## Calculated substitution energy and change in volume per atom of point defects in crystals that contain ruthenium

This section collects the substitution energy and change in volume per atom of 8 point defects in crystals that contain ruthenium. Every value was obtained from MACE-MPA-0 calculations carried out in MACE.

```
crystal	crystal structure	defect	substitution energy (eV)	change in volume (%)
Ir3RuO8	Cmmm	In-doped, cell of 24 atoms	-1.23	2.245
ScRu	CsCl type	Nb-doped, cell of 32 atoms	-0.69	-0.315
Ru3Re	P6_3/mmc	Mo-doped, cell of 24 atoms	0.02	0.367
TaRu	R-3m	Nb-doped, cell of 32 atoms	0.05	-0.020
AlRu	CsCl type	Mo-doped, cell of 32 atoms	0.57	0.609
YAl2Ru3	P6/mmm	Sb-doped, cell of 36 atoms	0.69	1.203
Ti4NbRu5	P4/m	Ta-doped, cell of 30 atoms	0.82	0.530
LaRu3Si2	P6/mmm	Ba-doped, cell of 54 atoms	1.64	0.563
```

Comparing the substitution energy with the change in volume per atom across the table reveals no clear trend. At 2.245 %, the change in volume per atom of In-doped Ir3RuO8 is largest among these crystals, and at -0.315 %, that of Nb-doped ScRu is smallest.